**Calculated distance to the site's neighbours, change in volume per atom and substitution energy for point defects in crystals that contain sulfur**

The table below lists the distance to the site's neighbours, change in volume per atom and substitution energy of 8 point defects in crystals that contain sulfur, which I calculated with rVV10 in the unnamed code.

| crystal | crystal structure | defect | mean distance to neighbours (Å) | change in volume (%) | substitution energy (eV) |
|---|---|---|---|---|---|
| Ge8Se7S | Pm | I-doped, cell of 32 atoms | 3.0529 | 1.08 | 0.56 |
| Sb2S3 | Pnma | Se-doped, cell of 40 atoms | 2.7969 | 0.59 | 0.27 |
| HfS2 | CdI2 type | Gd-doped, cell of 27 atoms | 2.7263 | 1.08 | 0.39 |
| SnS2 | P6_3mc | Er-doped, cell of 24 atoms | 2.7046 | -0.44 | -2.61 |
| Ga8Se5S3 | P3m1 | Sn-doped, cell of 48 atoms | 2.6968 | 1.32 | 1.34 |
| WS2 | P6_3/mmc | Gd-doped, cell of 24 atoms | 2.6254 | 4.39 | 1.13 |
| Sb2AsS2 | C2/m | Si-doped, cell of 30 atoms | 2.5913 | -0.13 | 0.96 |
| TiMoSe2S2 | P3m1 | P-doped, cell of 24 atoms | 2.4201 | -0.35 | 2.15 |

The substitution energy ranges from -2.61 eV for Er-doped SnS2 to 2.15 eV for P-doped TiMoSe2S2. As a rule in this table, a higher substitution energy goes together with a smaller distance to the site's neighbours. An exception is I-doped Ge8Se7S: its substitution energy is higher than that of Er-doped SnS2 (0.56 eV against -2.61 eV), yet its distance to the site's neighbours is larger (3.0529 Å against 2.7046 Å).